For 13 crystals of space group Aem2 that contain tellurium, the lattice parameter b and lattice parameter c were computed at the PET-OMat-S level in UPET and are listed here.

\begin{tabular}{lrr}
\hline
crystal & b (Å) & c (Å) \\
\hline
CdAg2SiTe4 & 9.1521 & 12.78 \\
GaInAg2Te4 & 9.1491 & 12.86 \\
CdAg2SnTe2Se2 & 9.1464 & 12.47 \\
MgZnCd2Te4 & 9.1372 & 13.01 \\
In2HgTe4 & 9.1280 & 12.63 \\
MgCdHg2Te3S & 9.0924 & 12.83 \\
Ag2HgGeTe3Se & 9.0266 & 12.60 \\
ZnGa2Te4 & 8.6114 & 11.99 \\
GaAgTeS & 8.4598 & 11.78 \\
LiGaTeS & 8.4011 & 11.35 \\
GaAuTeS & 8.3541 & 12.01 \\
Zn4TeSe2S & 8.1764 & 11.54 \\
GaCuTeS & 8.0562 & 11.52 \\
\hline
\end{tabular}

- At the top of the range for lattice parameter b was CdAg2SiTe4 with 9.1521 Å. At the bottom was GaCuTeS with 8.0562 Å.
- In most cases, the crystals with the larger lattice parameter c also showed the larger lattice parameter b.
- MgZnCd2Te4 and CdAg2SiTe4 went against the tendency. The lattice parameter c was larger for MgZnCd2Te4 (13.01 Å) than for CdAg2SiTe4 (12.78 Å), while the lattice parameter b of MgZnCd2Te4 (9.1372 Å) was smaller than that of CdAg2SiTe4 (9.1521 Å).
- Averaged over the 6 crystals that contain sulfur, the lattice parameter b was 8.4233 Å. For the remaining crystals the mean was 9.0501 Å.
- In the series GaCuTeS 8.0562 Å, GaAgTeS 8.4598 Å, GaAuTeS 8.3541 Å, where one element moved down its group, the lattice parameter b did not change in one direction throughout.